We take 17 crystals that contain silicon and compare their elastic constant C11, volume per atom and transverse speed of sound, calculated with PET-OMAD-S using UPET 0.3.1. The formula alone gives the mean atomic mass. It does not depend on the calculations.

\begin{tabular}{lrrrr}
\hline
crystal & mean atomic mass (u) & C11 (GPa) & volume per atom (Å³) & transverse speed of sound (km/s) \\
\hline
ZrSiO4 (I4\_1/a) & 31 & 427.56 & 9.774 & 4.536 \\
Mo2Si5C7 (R3m) & 30 & 374.99 & 10.957 & 4.768 \\
OsSi (CsCl type) & 109 & 494.85 & 12.633 & 3.066 \\
VWSi4 (P4/mmm) & 58 & 329.68 & 12.953 & 4.537 \\
TcSi (P2\_13) & 63 & 334.19 & 13.215 & 3.581 \\
WSi2 (P6\_222) & 80 & 409.41 & 13.325 & 3.693 \\
Ru4Si3Pb (R3) & 87 & 297.79 & 14.410 & 2.753 \\
LaNi2Si2 (I4/mmm) & 62 & 205.25 & 15.836 & 2.976 \\
Hf3Ti2Si3 (P6\_3/mcm) & 89 & 256.35 & 16.661 & 2.927 \\
Si5Ge4Sn3C4 (P3m1) & 52 & 145.69 & 17.445 & 3.080 \\
SrZnPdSi2 (I-4m2) & 63 & 147.68 & 18.040 & 2.976 \\
SiGe (P-3m1) & 50 & 143.02 & 21.248 & 3.442 \\
SrMg4Si3 (P4/mmm) & 34 & 104.43 & 21.647 & 3.864 \\
Si7Sn3 (I-4m2) & 55 & 113.03 & 23.782 & 2.759 \\
Si5Ge4Sn3 (P3m1) & 66 & 108.02 & 24.172 & 2.650 \\
NaInSi (P4/nmm) & 55 & 52.86 & 24.392 & 1.899 \\
BaSiGe (R3m) & 79 & 79.15 & 27.500 & 2.490 \\
\hline
\end{tabular}

The highest elastic constant C11 belongs to OsSi, at 494.85 GPa, and the lowest elastic constant C11 to NaInSi, at 52.86 GPa. A higher elastic constant C11 usually comes with a smaller volume per atom here, with some exceptions. WSi2 breaks this: its elastic constant C11 is higher than that of VWSi4, 409.41 GPa against 329.68 GPa, yet its volume per atom is larger, 13.325 Å³ against 12.953 Å³. The 4 crystals that contain germanium have a mean elastic constant C11 of 118.97 GPa. For the others it is 272.93 GPa.